### Calculated bulk modulus and shear modulus for crystals of space group Imm2 that contain sulfur

Here you will find calculated values of the bulk modulus and shear modulus for 9 crystals of space group Imm2 that contain sulfur. The calculations were done with PET-OMat-S+D3(BJ) in UPET.

\begin{tabular}{lrr}
\hline
crystal & bulk modulus (GPa) & shear modulus (GPa) \\
\hline
Zn2BeSe2S & 72.70 & 35 \\
Zn5Te2SeS2 & 60.31 & 26 \\
WMo3S8 & 60.24 & 37 \\
VReMo2S8 & 55.98 & 38 \\
Cd5TeSeS3 & 52.49 & 15 \\
ZnHg4Se3S2 & 52.33 & 15 \\
Mg5TeSeS3 & 51.69 & 15 \\
Cd2HgTe2S & 44.47 & 12 \\
Ba3SrS6 & 39.26 & 18 \\
\hline
\end{tabular}

There is a tendency, with some exceptions, for the bulk modulus to be higher in crystals where the shear modulus is higher. Compare VReMo2S8 with Zn2BeSe2S. Although VReMo2S8 has the higher shear modulus (38 GPa, against 35 GPa for Zn2BeSe2S), its bulk modulus of 55.98 GPa is lower than the 72.70 GPa of Zn2BeSe2S.